## Elastic constant C11 and minimum optical phonon frequency of crystals that contain lutetium

The following table collects calculated elastic constant C11 and minimum optical phonon frequency for 9 crystals that contain lutetium. We obtain them with PBEsol in VASP 6.6.1.

| crystal | structure | C11 (GPa) | min. optical phonon at Γ (cm⁻¹) |
|---|---|---|---|
| Sr2LuFeO6 | Fm-3m | 291.50 | −122.22 |
| LuTeF | R-3m | 108.95 | 26.25 |
| LuYO3 | P-3m1 | 272.43 | 68.39 |
| NaLu2CuO4 | I-4m2 | 238.77 | 74.92 |
| NaLiLu2O4 | I-4m2 | 279.43 | 97.71 |
| LuPd2Si2 | I4/mmm | 201.47 | 101.12 |
| LuRh3B | Pm-3m | 405.38 | 114.28 |
| LuGaO3 | R3c | 314.99 | 123.05 |
| LuYMgAl | F-43m | 82.48 | 130.76 |

Of all entries, LuYMgAl has the highest minimum optical phonon frequency, at 130.76 cm⁻¹, and Sr2LuFeO6 the lowest minimum optical phonon frequency, at −122.22 cm⁻¹. Knowing the elastic constant C11 of a crystal in this table tells us little about its minimum optical phonon frequency.

The table lists imaginary frequencies as negative numbers. Any such value shows that the structure, as given, is not stable.